# Band gaps for a set of crystals of space group P6_3mc that contain nitrogen

Here we look at 11 crystals of space group P6_3mc that contain nitrogen. Their band gaps were calculated in GPAW 26.7.0 with HSE06@PBE, and the table below shows the results. Before these calculations, all structures were relaxed with a different method, PBEsol. Unlike the other columns, the mean atomic mass was not calculated but simply follows from the formula of each crystal.

```
crystal  band gap (eV)  mean atomic mass (u)
AlB3N4             6.4                    14
Al2BN3             5.6                    18
Al3BN4             4.8                    18
Al2GaN3            4.6                    28
Al3InN4            3.9                    31
AlGa2N3            3.8                    35
Al2InN3            2.4                    35
B4P3N              1.5                    19
In2BN3             1.4                    47
Ga5C3N             1.3                    44
GaInN2             1.3                    53
```

A mean band gap of 4.5 eV is found for the 7 crystals that contain aluminium, against 1.4 eV for all the others. If you plot the mean atomic mass against the band gap, most points follow a falling trend, so a larger band gap usually means a lower mean atomic mass. Contrary to this tendency, Al3InN4 has a larger band gap than B4P3N (3.9 eV against 1.5 eV), while its mean atomic mass is higher (31 u against 19 u).